Fermi velocity, density of states near the Fermi level and mean nearest-neighbour distance of crystals that contain selenium

The table below lists the Fermi velocity, density of states near the Fermi level and mean nearest-neighbour distance of 8 crystals that contain selenium, which I calculated with PW91 in GPAW.

| crystal | structure | mean Fermi velocity (×10⁵ m/s) | DOS within 0.2 eV of the Fermi level (states/eV per atom) | mean nearest-neighbour distance (Å) |
|---|---|---|---|---|
| Cr2SeS | P3m1 | 2.87 | 0.7 | 2.4140 |
| Ni2SeS | P3m1 | 3.57 | 1.0 | 2.2122 |
| TaCdSe2 | P-6m2 | 4.13 | 0.6 | 2.7028 |
| ZnSe | rock salt | 4.82 | 0.3 | 2.6801 |
| ScAgSe2 | P4/mmm | 4.99 | 0.3 | 2.7592 |
| TaPbSe2 | P-6m2 | 5.14 | 0.4 | 2.7250 |
| GaSe | NiAs type | 7.96 | 0.3 | 2.7819 |
| BiSe | rock salt | 9.46 | 0.7 | 3.0776 |

Crystals with a higher Fermi velocity tend to have a larger mean nearest-neighbour distance as well, though not in every case. Not every crystal fits. Compared with Cr2SeS, Ni2SeS has a higher Fermi velocity (3.57 ×10⁵ m/s versus 2.87 ×10⁵ m/s) but a smaller mean nearest-neighbour distance (2.2122 Å versus 2.4140 Å). No crystal in the table exceeds BiSe in Fermi velocity (9.46 ×10⁵ m/s), and none falls below Cr2SeS (2.87 ×10⁵ m/s).